Worked example: change in volume per atom, distance to the site's neighbours and density of states near the Fermi level of silver-doped crystals

The table below lists the change in volume per atom, distance to the site's neighbours and density of states near the Fermi level of 6 silver-doped crystals, all calculated with HISS in the unnamed plane-wave code.

| crystal | crystal structure | defect | change in volume (%) | mean distance to neighbours (Å) | DOS within 0.4 eV of the Fermi level (states/eV per atom) |
|---|---|---|---|---|---|
| Ir3Mo | P6_3/mmc | Ag-doped, cell of 24 atoms | 0.857 | 2.75 | 0.4 |
| Mo | bcc | Ag-doped, cell of 32 atoms | 0.211 | 2.78 | 0.4 |
| TiAlCu2 | Heusler | Ag-doped, cell of 32 atoms | 1.457 | 2.68 | 0.3 |
| TiSi | Pnma | Ag-doped, cell of 32 atoms | 1.171 | 2.67 | 0.3 |
| Bi | R-3m | Ag-doped, cell of 32 atoms | -1.698 | 3.23 | 0.2 |
| NiSi2 | fluorite | Ag-doped, cell of 24 atoms | 0.865 | 2.46 | 0.1 |

Here the change in volume per atom and the distance to the site's neighbours tend to move in opposite directions. Check Ag-doped TiAlCu2 and Ag-doped NiSi2 for yourself. Ag-doped TiAlCu2 has the larger change in volume per atom (1.457 %, against 0.865 % for Ag-doped NiSi2), yet its distance to the site's neighbours (2.68 Å) is larger than that of Ag-doped NiSi2 (2.46 Å). Looking down the distance to the site's neighbours column, the largest value belongs to Ag-doped Bi (3.23 Å) and the smallest to Ag-doped NiSi2 (2.46 Å).